Using VASP with PBE+D3(BJ), we obtained the band gaps of 15 crystals of two elements, listed in the table below. The crystal structures had been relaxed with PBEsol before these calculations. The mean atomic mass listed here is derived from the formula rather than calculated.

| crystal | structure | mean atomic mass (u) | band gap (eV) |
|---|---|---|---|
| SiO2 | I-42d | 20 | 5.8 |
| AlP | wurtzite | 29 | 1.9 |
| GeO2 | P3_221 | 35 | 3.2 |
| GeO2 | P6_222 | 35 | 3.2 |
| GeO2 | C222_1 | 35 | 3.5 |
| CuO | P6_3/mmc | 40 | 0.0 |
| Cu2O | Pn-3m | 48 | 0.6 |
| SnO2 | P6_222 | 50 | 2.0 |
| CaGe2 | R-3m | 62 | 0.0 |
| ZnCu | CsCl type | 64 | 0.0 |
| In2S3 | R-3c | 65 | 0.6 |
| SnC | wurtzite | 65 | 1.0 |
| InAs | zinc blende | 95 | 0.0 |
| CdTe | P3_121 | 120 | 0.2 |
| SnPb | F222 | 163 | 0.0 |

The 7 crystals that contain oxygen have a mean band gap of 2.6 eV, the others one of 0.5 eV. In most pairs of crystals, the one with the higher mean atomic mass has the smaller band gap. Compare SnC and CuO: the mean atomic mass is 65 u for SnC and 40 u for CuO, while the band gap is 1.0 eV and 0.0 eV. Against the tendency, the band gap of SnC is larger. CdTe and CaGe2 do not follow the tendency either. CdTe reaches the higher mean atomic mass of the two (120 u against 62 u), yet its band gap (0.2 eV) is larger than that of CaGe2 (0.0 eV).